# Comparison of crystals of three elements by Debye temperature and elastic constant C13

All values below come from MACE-MPA-0 calculations in MACE and give the Debye temperature and elastic constant C13 of 8 crystals of three elements.

```
crystal   structure  elastic Debye temperature (K)  C13 (GPa)
NbGaCo2      P4/mmm                          396.1     156.25
VCo6Si6      P6/mmm                          579.9     105.54
Sc3AlN4        R-3m                          886.6      87.32
AlIn3N4        P3m1                          424.0      84.29
CuAu2Sn3      P-6m2                          153.5      53.04
MnFe2Co        R-3m                          356.2      50.59
MnCdTe2        R-3m                          188.0      37.97
CdPbSe2        R-3m                          180.9      36.46
```

Across the table, elastic constants C13 and Debye temperatures mostly rise together. Not every pair follows the rule. The elastic constant C13 of NbGaCo2 is higher than that of Sc3AlN4, 156.25 GPa against 87.32 GPa, yet its Debye temperature, 396.1 K, is lower than that of Sc3AlN4, 886.6 K. Of all entries, Sc3AlN4 has the highest Debye temperature, 886.6 K, and CuAu2Sn3 the lowest, 153.5 K.